**Crystals that contain silicon: volume per atom and band gap**

The volume per atom and band gap shown for these 9 crystals that contain silicon come from AM05 calculations run in SIESTA. No calculation is needed for the mean atomic mass, which the formula fixes.

```
crystal          mean atomic mass (u)  volume per atom (Å³)  band gap (eV)
MgSiO3 (C2/m)                      20                  9.28            4.3
Si5C7 (Cm)                         19                  9.76            0.0
SnSiO4 (Cmmm)                      35                 10.14            1.6
HfSiO4 (Cmmm)                      45                 10.15            1.7
Lu2CdSiO6 (R-3)                    59                 11.58            3.1
TiSiC2 (P6_3mc)                    25                 11.69            1.2
SiGe3Sn2N8 (Pm)                    43                 13.31            1.3
SiGe5C2 (R3m)                      52                 17.01            0.0
Si5Ge2Sn (Cm)                      51                 22.62            0.3
```

The mean atomic mass and the volume per atom mostly rise together across the table. HfSiO4 has a higher mean atomic mass than TiSiC2 (45 u against 25 u). Its volume per atom, at 10.15 Å³, is nevertheless smaller than the 11.69 Å³ of TiSiC2.

Lu2CdSiO6 and SiGe3Sn2N8 form a further exception: Lu2CdSiO6 has the higher mean atomic mass (59 u against 43 u), yet its volume per atom is smaller than that of SiGe3Sn2N8 (11.58 Å³ against 13.31 Å³). At 22.62 Å³, the volume per atom of Si5Ge2Sn is the largest in the table. That of MgSiO3, at 9.28 Å³, is the smallest. The band gaps from AM05 are usually smaller than those found by measurement.